This table summarises the density, Young's modulus and Poisson's ratio of 7 crystals that contain titanium. Each value comes from a PET-OMAD-S calculation run in UPET.

<table>
<tr><th>crystal</th><th>structure</th><th>density (g/cm³)</th><th>Young's modulus (GPa)</th><th>Poisson's ratio</th></tr>
<tr><td>HfTi2N3</td><td>P-3m1</td><td>8.73</td><td>385.87</td><td>0.2470</td></tr>
<tr><td>TiNb2C3</td><td>Immm</td><td>7.00</td><td>381.53</td><td>0.2566</td></tr>
<tr><td>ZrTiTaSi6</td><td>P2</td><td>6.10</td><td>241.25</td><td>0.2229</td></tr>
<tr><td>ZrTi3Si4</td><td>Pm</td><td>4.72</td><td>232.04</td><td>0.2300</td></tr>
<tr><td>HfTi3Si8</td><td>Amm2</td><td>5.24</td><td>231.98</td><td>0.2080</td></tr>
<tr><td>Ti5Ru4W</td><td>P4/mmm</td><td>9.56</td><td>228.52</td><td>0.3109</td></tr>
<tr><td>PbTiO3</td><td>P4mm</td><td>7.97</td><td>108.00</td><td>0.2619</td></tr>
</table>

At 9.56 g/cm³, the density of Ti5Ru4W is the highest in the set. At the other end, ZrTi3Si4 has a density of 4.72 g/cm³. As a rule, though not in every case, the Poisson's ratio is higher where the density is higher. For HfTi2N3 and TiNb2C3 the pattern is reversed: HfTi2N3 has the higher density (8.73 g/cm³ vs 7.00 g/cm³) but the lower Poisson's ratio (0.2470 vs 0.2566). The 3 crystals that contain silicon have a mean density of 5.35 g/cm³, compared with 8.31 g/cm³ for the rest.